Calculated effective electron mass, band gap and density for crystals that contain oxygen

We start from 10 crystals that contain oxygen. For each of them the table gives the effective electron mass, band gap and density, calculated at the PBE level with VASP.

```
crystal       structure  electron mass (mₑ)  band gap (eV)  density (g/cm³)
ZrHf2O6           P-3m1               1.056          3.505             9.15
YNbO4              P2/c               1.971          3.441             5.46
Ca3WO6           P2_1/c               1.151          3.145             5.02
Zr3Hf2Pb5O15        R3m               0.366          3.074             8.51
Cs2Na2SiO4          P-1               0.420          2.924             3.91
Zr2SiGeO8          Cmm2               0.832          2.467             5.21
MgZrO3           I4/mcm               0.334          1.998             4.28
YGa2InO6             Cm               0.268          1.967             5.71
HfTi2SnO8          Imm2               0.791          1.788             6.16
ScTaSn2O6          Pmm2               0.365          1.654             6.44
```

Crystals with a larger band gap mostly have a larger effective electron mass as well, although this is a tendency rather than a strict rule. The tendency does not hold for Zr3Hf2Pb5O15 and Zr2SiGeO8. The band gap of Zr3Hf2Pb5O15 is larger, 3.074 eV against 2.467 eV, but its effective electron mass, 0.366 mₑ, is smaller than that of Zr2SiGeO8, 0.832 mₑ. Although ZrHf2O6 and YNbO4 agree closely in band gap (3.505 eV and 3.441 eV), the effective electron mass of ZrHf2O6 is 1.056 mₑ and that of YNbO4 is 1.971 mₑ. The effective electron mass ranges from 0.268 mₑ for YGa2InO6 to 1.971 mₑ for YNbO4.

As a rule, PBE gives slightly larger volumes than measurements, and therefore slightly low densities.